**Entropy at 298 K and minimum optical phonon frequency of crystals with the Heusler structure**

The entropy at 298 K and minimum optical phonon frequency shown here for 9 crystals with the Heusler structure are calculated values. VASP 6.6.1 was used, with PBEsol as the method.

| crystal | entropy at 298 K (J/(K·mol of atoms)) | min. optical phonon at Γ (cm⁻¹) |
|---|---|---|
| YInAu2 | 49 | 69 |
| HfAlAu2 | 47 | 83 |
| YInAg2 | 45 | 92 |
| ZrInNi2 | 37 | 107 |
| NbAlNi2 | 34 | 116 |
| LiHfPd2 | 38 | 124 |
| TaGaNi2 | 37 | 140 |
| LiAl2Rh | 24 | 216 |
| LiAl2Ru | 23 | 231 |

For LiAl2Ru, a minimum optical phonon frequency of 231 cm⁻¹ is calculated, which is the highest in the table. The lowest minimum optical phonon frequency is that of YInAu2, 69 cm⁻¹. A tendency can be seen for the entropy at 298 K to be lower in crystals whose minimum optical phonon frequency is higher. LiHfPd2 and ZrInNi2 go against this. Although the minimum optical phonon frequency of LiHfPd2 (124 cm⁻¹) is higher than that of ZrInNi2 (107 cm⁻¹), a higher entropy at 298 K is obtained for LiHfPd2: 38 J/(K·mol of atoms) against 37 J/(K·mol of atoms).